## Films with (11-20) faces compared by electron affinity and band gap

Listed below are electron affinity and band gap of 10 films with (11-20) faces. Every value was calculated with HISS using the unnamed plane-wave code. The crystal structures were relaxed beforehand with another method, r2SCAN.

```
crystal	crystal structure	film	electron affinity (eV)	band gap (eV)
Ca2SF2(11-20)	P-3m1	9.7 Å	1.199	4.296
Ga4BSb2As3(11-20)	R3m	8.0 Å	3.981	1.329
GaInF6(11-20)	R-3	12.9 Å	5.498	6.728
PbTe(11-20)	NiAs type	11.2 Å	4.338	0.363
Al3GaP2N2(11-20)	P3m1	5.2 Å	3.549	2.626
MnNiF6(11-20)	R-3	12.4 Å	9.028	0.762
MgZn2N2(11-20)	P-3m1	5.0 Å	4.210	1.322
Al3InBAs5(11-20)	R3m	5.9 Å	4.436	0.787
ZnMoN2(11-20)	P6_3/mmc	7.2 Å	3.351	1.117
CuSiAsS(11-20)	R3m	7.5 Å	4.577	1.521
```

- With 6.728 eV, GaInF6(11-20) has the largest band gap in the table, while PbTe(11-20) has the smallest, 0.363 eV.
- Across the table, the band gap and the electron affinity vary without a clear connection.
- For the 3 crystals that contain fluorine, the mean band gap comes to 3.929 eV. The other crystals give a mean of 1.295 eV.